This table reports the Fermi velocity and density of states near the Fermi level of 10 crystals with the rock-salt structure, calculated with revPBE using FLEUR MaX-R8.1. Structural relaxation had been carried out separately with PBE, prior to the calculations reported here. As for the mean atomic mass, it is fixed by the formula and does not depend on the calculations.

| crystal | mean Fermi velocity (×10⁵ m/s) | mean atomic mass (u) | DOS within 0.2 eV of the Fermi level (states/eV per atom) |
|---|---|---|---|
| HfN | 10.62 | 96.2 | 0.31 |
| ZrN | 10.16 | 52.6 | 0.33 |
| TiN | 7.03 | 30.9 | 0.42 |
| YS | 8.61 | 60.5 | 0.46 |
| MnS | 5.43 | 43.5 | 0.48 |
| ScS | 7.14 | 38.5 | 0.54 |
| InP | 6.95 | 72.9 | 0.55 |
| LaS | 6.79 | 85.5 | 0.59 |
| NbP | 6.60 | 61.9 | 0.76 |
| CaSi | 3.00 | 34.1 | 1.96 |

- Moving to entries with a higher density of states near the Fermi level, one usually finds that the Fermi velocity is lower.
- One deviation concerns InP and MnS, where the density of states near the Fermi level is higher for InP (0.55 states/eV per atom, compared with 0.48 states/eV per atom for MnS) but the Fermi velocity of InP (6.95 ×10⁵ m/s) is higher than that of MnS (5.43 ×10⁵ m/s).
- Along the series TiN 0.42 states/eV per atom, ZrN 0.33 states/eV per atom, HfN 0.31 states/eV per atom, where one element moves down its group, the density of states near the Fermi level decreases at each step.